Maximum shift of a host atom and defect formation energy of lithium vacancies

Here I have collected maximum shift of a host atom and defect formation energy for 8 lithium vacancies. All values were calculated with PBEsol, using GPAW 26.7.0.

```
crystal,crystal structure,defect,max. shift of a host atom (Å),defect formation energy (eV)
Li3Bi,P6_3/mmc,"Li vacancy (9-fold site), cell of 23 atoms",0.1,1.4
Li6SbAs,R-3m,"Li vacancy (next to 1 As, 4 Li and 3 Sb), cell of 31 atoms",0.8,0.9
Li2Ga,Cmcm,"Li vacancy (8-fold site), cell of 35 atoms",0.7,0.3
LiH,R-3m,"Li vacancy, −2.4% biaxial strain in the (111) plane, cell of 53 atoms",0.1,2.2
Li2S,I4/mmm,"Li vacancy, −1% biaxial strain in the (001) plane, cell of 47 atoms",0.2,1.3
Li15Si4,I-43d,"Li vacancy (13-fold site), cell of 37 atoms",0.4,1.3
Li2TaNbS6,R3,"Li vacancy (site 1 of 2), cell of 29 atoms",0.1,3.1
LiCl,rock salt,"Li vacancy, cell of 31 atoms",0.1,4.8
```

Crystals with a larger maximum shift of a host atom tend to have a lower defect formation energy, though not in every case. Compare the Li vacancy in Li6SbAs and the Li vacancy in Li2Ga: maximum shift of a host atom 0.8 Å and 0.7 Å, defect formation energy 0.9 eV and 0.3 eV. Here the crystal with the larger maximum shift of a host atom has the higher defect formation energy, against the trend. The energies listed are for neutral defects, where atoms are exchanged with the pure elements.